Table of mean nearest-neighbour distance, net spin moment per atom and work function for films with (001) faces

This table holds 8 films with (001) faces. Its columns give the mean nearest-neighbour distance, net spin moment per atom and work function. All values came from PBEsol calculations in the unnamed plane-wave code.

```
crystal       crystal structure                     film  mean nearest-neighbour distance (Å)  net moment per atom (μB)  work function (eV)
SrCaVO4(001)                  –  13 Å, Ca at the surface                               2.0706                     0.110               2.570
LaMnSi2(001)               Cmcm                    4.0 Å                               2.5431                     0.855               3.579
Mn2ZnS3(001)               Immm                   21.4 Å                               2.4355                     1.445               4.260
FeNi(001)                     –   9 Å, Fe at the surface                               2.4239                     1.663               4.646
Ni2Pt(001)                 Immm                   11.6 Å                               2.5015                     0.578               4.661
GaMo4S8(001)              F-43m                    4.8 Å                               2.2998                     0.020               4.802
CoCu3(001)                 Cmcm                    3.5 Å                               2.3687                     0.416               4.819
CoRu(001)                  Cmcm                    5.9 Å                               2.3972                     0.586               5.179
```

A larger net spin moment per atom generally went with a larger mean nearest-neighbour distance. This was a tendency, not a strict rule. FeNi(001) went against this. Its net spin moment per atom was larger than that of LaMnSi2(001) (1.663 μB against 0.855 μB). Yet its mean nearest-neighbour distance was smaller: 2.4239 Å against 2.5431 Å. Of all the crystals, FeNi(001) reached the largest net spin moment per atom: 1.663 μB. GaMo4S8(001) had the smallest net spin moment per atom: 0.020 μB.